## Density of states near the Fermi level and formation energy for a set of crystals that contain tin

For 13 crystals that contain tin I calculated the density of states near the Fermi level and formation energy with PBEsol, running the calculations in GPAW. The table lists the results. Unlike the other columns, the mean atomic mass needs no calculation beyond the formula.

```
crystal            mean atomic mass (u)  DOS within 0.2 eV of the Fermi level (states/eV per atom)  formation energy (eV/atom)
AgAuPd2Sn2 (P3m1)                 125.9                                                      0.330                       -0.27
CdSnH3F3 (Pmmm)                    36.4                                                      0.117                       -0.94
CdSnSb2 (P3m1)                    118.7                                                      0.272                        0.06
Ni3Ag2Sn2 (Cm)                     89.9                                                      0.617                        0.01
TiSnS4 (Cmmm)                      49.1                                                      0.142                       -0.75
Ni2Cu3AgSn2 (R3m)                  81.7                                                      0.402                        0.01
NiCu2Sn (F-43m)                    76.1                                                      0.369                       -0.08
Cd2SnTeS2 (Imm2)                   89.2                                                      0.195                       -0.40
CoNi2Sn6 (Immm)                    98.7                                                      0.397                       -0.22
SnSb5 (R32)                       121.3                                                      0.554                        0.17
HfSnSe4 (R-3m)                    102.2                                                      0.349                       -0.62
Ag3Sn (Pmmn)                      110.6                                                      0.260                       -0.05
CuSn4As3 (P-6m2)                   95.4                                                      0.478                        0.13
```

I find the highest density of states near the Fermi level for Ni3Ag2Sn2 (0.617 states/eV per atom) and the lowest density of states near the Fermi level for CdSnH3F3 (0.117 states/eV per atom). As a rule, the formation energy is higher where the density of states near the Fermi level is higher, though not in every case. Against this tendency, the formation energy of CoNi2Sn6 (-0.22 eV/atom) is lower than that of CdSnSb2 (0.06 eV/atom), although CoNi2Sn6 has a higher density of states near the Fermi level (0.397 states/eV per atom against 0.272 states/eV per atom). Averaged over the 3 crystals that contain cadmium, the density of states near the Fermi level is 0.195 states/eV per atom. For the rest it is 0.390 states/eV per atom. Not every crystal here is known to be makeable. The calculations do not settle this, and some of the structures exist only on paper.